Crystals that contain magnesium and their formation energy, band gap and mean nearest-neighbour distance

Calculations with PBEsol in VASP provided the formation energy, band gap and mean nearest-neighbour distance for the 9 crystals that contain magnesium in the following table.

| crystal | structure | formation energy (eV/atom) | band gap (eV) | mean nearest-neighbour distance (Å) |
|---|---|---|---|---|
| MgSc2O4 | R3m | -3.300 | 2.87 | 2.015 |
| Mg2ZrTiO6 | I4/m | -2.843 | 2.53 | 2.008 |
| Mg2ZnCdSO3 | Pm | -1.718 | 0.69 | 2.037 |
| MgCu7O8 | Cm | -0.732 | 0.00 | 1.916 |
| SrMg2N2 | P4mm | -0.716 | 1.16 | 2.151 |
| MgBeHg2S4 | P3m1 | -0.603 | 0.20 | 2.344 |
| Mg3AsP | Pmm2 | -0.554 | 1.18 | 2.608 |
| Mg2Ge2Sb3As | C2 | -0.075 | 0.32 | 2.567 |
| MgZnCd2 | Heusler | 0.024 | 0.00 | 2.915 |

The mean nearest-neighbour distance ranges from 1.916 Å for MgCu7O8 to 2.915 Å for MgZnCd2. Crystals with a higher formation energy mostly have a larger mean nearest-neighbour distance as well. This does not hold for MgCu7O8 and MgSc2O4. The formation energy of MgCu7O8 is higher (-0.732 eV/atom against -3.300 eV/atom), while its mean nearest-neighbour distance is smaller (1.916 Å against 2.015 Å).